Calculated band gaps of crystals that contain scandium

For 10 crystals that contain scandium, the band gaps given below were calculated with revTPSS, using VASP 6.6.1. The structures used here had been relaxed previously with a separate method, PBE. Unlike the other columns, the mean atomic mass is obtained directly from the formula and not from the calculations.

```
crystal     structure  band gap (eV)  mean atomic mass (u)
ScCd3Ag4        Im-3m          0.000                   102
ScAuTeS           R3m          0.000                   100
NaSc3HgSb4      P-43m          0.410                    94
Sr4ScNbSe8       C2/m          0.000                    80
MgScAg2        P4/mmm          0.000                    71
ScTaN2       P6_3/mmc          0.000                    63
Sc5InN6          P2/m          0.538                    35
Sc4InB2N7          Cm          0.907                    30
YScSi2O7         C2/m          4.753                    27
Sc3AlN4         Pm-3m          0.394                    27
```

The table shows a tendency for the band gap and the mean atomic mass to vary in opposite directions. Although NaSc3HgSb4 has a larger band gap than ScTaN2 (0.410 eV and 0.000 eV), its mean atomic mass of 94 u is higher than the 63 u of ScTaN2.